### Crystals that contain selenium and their calculated maximum zone-centre phonon frequency without LO shift and effective electron mass

The table below lists the maximum zone-centre phonon frequency without LO shift and effective electron mass of 13 crystals that contain selenium, all of which were calculated with PBE+D3 in SIESTA.

```
crystal	structure	max. phonon at Γ, no LO shift (cm⁻¹)	electron mass (mₑ)
Mg4TeSe3	P-43m	328.74	0.223
Zn4TeSe3	P-43m	217.16	0.097
Li2Ag2TeSe	P4mm	309.60	0.080
Ba3Se2S	P-6m2	246.42	0.696
In2SeS	P-6m2	273.80	0.084
MgHgTeSe	R3m	257.87	0.067
Ga4TeSeS2	P3m1	321.43	0.134
MgZnSe2	R3m	312.75	0.134
HgPbSe2	P3m1	182.85	0.165
Al2SeS	P-6m2	485.10	0.774
Zn2TeSe	P3m1	213.28	0.089
Sb2TeSeS	R3m	227.57	0.246
K2Ag2TeSe	P4mm	136.34	0.146
```

The largest effective electron mass in the table belongs to Al2SeS (0.774 mₑ), and the smallest to MgHgTeSe (0.067 mₑ). Within this set, the effective electron mass does not follow the maximum zone-centre phonon frequency without LO shift in any recognisable way. If we group together the 5 crystals that contain sulfur, their mean effective electron mass comes to 0.387 mₑ, while the other crystals average 0.125 mₑ.